**Density of states near the Fermi level, defect formation energy and outward shift of the neighbours for a set of point defects in crystals that contain carbon**

For 9 point defects in crystals that contain carbon we tabulate the density of states near the Fermi level, defect formation energy and outward shift of the neighbours. These are computed results, obtained with r2SCAN using VASP.

```
crystal	crystal structure	defect	DOS within 0.4 eV of the Fermi level (states/eV per atom)	defect formation energy (eV)	mean outward shift of neighbours (Å)
Hf4CN3	Pm-3m	C-on-N antisite, cell of 32 atoms	0.3	1.41	-0.024
Si2GeC	P3m1	Si-on-Ge antisite (site 2 of 2), cell of 32 atoms	0.1	-0.27	-0.025
WSiC2	P3m1	W-on-Si antisite (site 1 of 2), cell of 32 atoms	0.3	2.40	0.099
TaMoCN	P3m1	C-on-N antisite (next to 6 Ta), cell of 32 atoms	0.3	1.89	-0.004
Ta3NbSiC3	Immm	C vacancy (next to 2 Nb and 4 Ta), cell of 31 atoms	0.4	0.65	0.039
Ti8CN3	P-4m2	Ti vacancy (site 3 of 4), cell of 23 atoms	0.6	4.63	0.044
MoSi2C3	P3m1	Mo vacancy (site 1 of 2), cell of 47 atoms	0.2	2.75	0.138
Hf3TiC2N2	R3m	Hf vacancy (site 1 of 3), cell of 31 atoms	0.2	5.68	0.101
GaMo2C	P6_3/mmc	Mo vacancy, cell of 31 atoms	0.5	1.05	-0.089
```

There is a tendency, rather than a strict rule, for a larger outward shift of the neighbours to accompany a higher defect formation energy. The trend does not hold for the C vacancy in Ta3NbSiC3 and the C-on-N antisite in Hf4CN3. Although the outward shift of the neighbours of the C vacancy in Ta3NbSiC3 is larger (0.039 Å against −0.024 Å), its defect formation energy of 0.65 eV is lower than the 1.41 eV of the C-on-N antisite in Hf4CN3. The outward shift of the neighbours ranges from −0.089 Å for the Mo vacancy in GaMo2C up to 0.138 Å for the Mo vacancy in MoSi2C3.

Defect energies are for neutral defects, with atoms exchanged with the pure elements.